VASP was used to compute the minimum direct gaps of 7 crystals that contain nitrogen with optB88-vdW. The table collects the results. The crystal structures were relaxed beforehand with a different method, LDA. The mean atomic mass is not a calculated result. It follows directly from each formula.

| crystal | structure | mean atomic mass (u) | minimum direct gap (eV) |
|---|---|---|---|
| Ga2InN3 | P3m1 | 49.4 | 0.4 |
| GeSn2N4 | P2_1/m | 52.3 | 0.8 |
| Hf2GeN4 | P2_1/m | 69.4 | 1.6 |
| Sc2InN3 | P3m1 | 41.1 | 1.9 |
| ScGa2N3 | P3m1 | 37.7 | 2.4 |
| AlGa2N3 | P3m1 | 34.7 | 2.6 |
| Si2GeN4 | P2_1/m | 26.4 | 3.9 |

The minimum direct gap ranges from 0.4 eV for Ga2InN3 up to 3.9 eV for Si2GeN4. There is a clear trend. A larger minimum direct gap tends to come with a lower mean atomic mass. A few crystals may break it. Hf2GeN4 and Ga2InN3 go against the trend. The minimum direct gap is 1.6 eV for Hf2GeN4 and 0.4 eV for Ga2InN3. But the mean atomic mass is 69.4 u for Hf2GeN4 and 49.4 u for Ga2InN3, so it is higher for Hf2GeN4.